Band gaps of crystals that contain indium

Here we compare band gaps for 14 crystals that contain indium. The values come from calculations with LDA, run in Quantum ESPRESSO. Before these calculations, the crystal structures had been relaxed with another method, PBE. The mean atomic mass is not a calculated result. It follows from the formula.

| crystal | structure | mean atomic mass (u) | band gap (eV) |
|---|---|---|---|
| MgIn2O4 | spinel | 45 | 1.704 |
| AlInP2 | R3m | 51 | 1.210 |
| AlIn3As4 | R3m | 84 | 0.000 |
| Sc3InN4 | R-3m | 38 | 0.583 |
| In3Ni2Au | Cmmm | 110 | 0.000 |
| AlGaInN3 | P3m1 | 42 | 1.037 |
| InNO4 | P3_221 | 32 | 1.363 |
| GaInN2 | P3m1 | 53 | 0.189 |
| AlIn3Sb2As2 | R3m | 96 | 0.000 |
| AlIn3AsP3 | Amm2 | 67 | 0.000 |
| InAu2 | P6_3/mmc | 170 | 0.000 |
| GaInSbAs | Pmm2 | 95 | 0.000 |
| YScIn2N4 | Fmmm | 52 | 1.121 |
| Al3In2BN6 | P3m1 | 34 | 0.263 |

Split the table in two. The 4 crystals that contain arsenic average 0.000 eV in band gap, the others 0.747 eV. As a rule, a larger band gap goes with a lower mean atomic mass. Some crystals may not follow it. Not every crystal fits. AlInP2 has a larger band gap than Al3In2BN6 (1.210 eV against 0.263 eV), but a higher mean atomic mass (51 u against 34 u).

A known pattern: band gaps from LDA are usually smaller than in measurements.